In this round I calculated net spin moment per atom and band gap for 11 crystals that contain chlorine using the unnamed code with HSE06, and I list the values here. For the structures I used geometries previously relaxed with PBE. The mean atomic mass column is taken from the formulas and not from any of the runs.

| crystal | net moment per atom (μB) | band gap (eV) | mean atomic mass (u) |
|---|---|---|---|
| NaLi5MnCl8 (Immm) | 0.33 | 5.494 | 26.4 |
| Na4Li2MnCl8 (I4/mmm) | 0.33 | 5.340 | 29.6 |
| Na6MnCl8 (Fm-3m) | 0.33 | 5.204 | 31.8 |
| VNCl (Cmmm) | 0.19 | 0.000 | 33.5 |
| Sc2Mn2N3Cl3 (P-6m2) | 0.72 | 0.000 | 34.8 |
| Y2Mn2N3Cl3 (P-6m2) | 0.75 | 0.000 | 43.6 |
| RbNiCl3 (P6_3/mmc) | 0.40 | 4.151 | 50.1 |
| Rb2MoCl6 (Fm-3m) | 0.22 | 0.000 | 53.3 |
| Mn2AsCl (P-6m2) | 0.00 | 1.522 | 55.1 |
| CsNiCl3 (P6_3/mmc) | 0.40 | 4.235 | 59.6 |
| Cs2CoNiCl6 (P-3m1) | 0.50 | 4.236 | 59.6 |

Y2Mn2N3Cl3 comes out with the largest net spin moment per atom in the table, 0.75 μB, while the smallest net spin moment per atom, 0.00 μB, belongs to Mn2AsCl. I looked for a trend between mean atomic mass and net spin moment per atom but found none that is clear in these data. For the 3 entries that contain nitrogen, I get a mean net spin moment per atom of 0.55 μB. The other crystals give a mean of 0.31 μB.